The surface energy and mean nearest-neighbour distance of films with (010) faces that contain carbon

For this part of the work we calculated the surface energy and mean nearest-neighbour distance of 12 films with (010) faces that contain carbon, using PET-MAD-S 1.6 as implemented in UPET, and the results are collected in the table below.

| crystal | crystal structure | film | surface energy (J/m²) | mean nearest-neighbour distance (Å) |
|---|---|---|---|---|
| Zr3CN2(010) | Immm | 4.6 Å | 1.8 | 2.246 |
| Hf3CN2(010) | Immm | 6.9 Å | 1.7 | 2.225 |
| Hf5NbC6(010) | C2/m | 9.8 Å | 3.7 | 2.193 |
| Si3Ge3SnC(010) | Cm | 7.7 Å | 1.2 | 2.156 |
| TaNbCN(010) | Cm | 7.5 Å | 3.3 | 2.136 |
| Ta2NbC3(010) | Immm | 9.0 Å | 1.5 | 2.135 |
| Si4GeC(010) | Imm2 | 5.4 Å | 1.3 | 2.125 |
| Si2Ge2SnC(010) | Cm | 7.4 Å | 0.9 | 2.090 |
| Si3GeSnC3(010) | Cm | 10.3 Å | 1.9 | 1.955 |
| Si5C3(010) | Cm | 6.4 Å | 1.3 | 1.789 |
| SiC(010) | Cm | 4.2 Å | 1.5 | 1.677 |
| LiBC5(010) | Amm2 | 3.8 Å | 3.7 | 1.434 |

TaNbCN(010) and Si4GeC(010) have almost the same mean nearest-neighbour distance (2.136 Å and 2.125 Å), yet their surface energy differs clearly, at 3.3 J/m² and 1.3 J/m². Within this set, the surface energy does not follow the mean nearest-neighbour distance in any recognisable way. For the rest of the table the mean surface energy is 2.6 J/m², whereas for the 6 crystals that contain silicon it is 1.4 J/m².